**Table of work function and density of states near the Fermi level: films with (0001) faces**

Using CP2K 2026.2 at the PBE level, I obtained the work function and density of states near the Fermi level of 6 films with (0001) faces, as listed below. The geometries come from a prior relaxation with LDA.

```
crystal       crystal structure    film  work function (eV)  DOS within 0.2 eV of the Fermi level (states/eV per atom)
Mo2P2O(0001)               R-3m  18.6 Å                 4.8                                                      0.736
TaSi2(0001)              P6_222   6.5 Å                 4.3                                                      0.780
Ti3Pb(0001)            P6_3/mmc   4.7 Å                 4.2                                                      1.898
Ti2O3(0001)                R-3c   4.6 Å                 3.2                                                      0.603
La3Sc(0001)            P6_3/mmc   8.5 Å                 3.2                                                      1.822
Hf(0001)                 P6/mmm  10.1 Å                 3.2                                                      0.773
```

I looked for a connection between the density of states near the Fermi level and the work function but see none that is clear. For TaSi2(0001) the density of states near the Fermi level is 0.780 states/eV per atom, for Hf(0001) it is 0.773 states/eV per atom, nearly the same value. The work function, in contrast, is 4.3 eV for TaSi2(0001) and 3.2 eV for Hf(0001).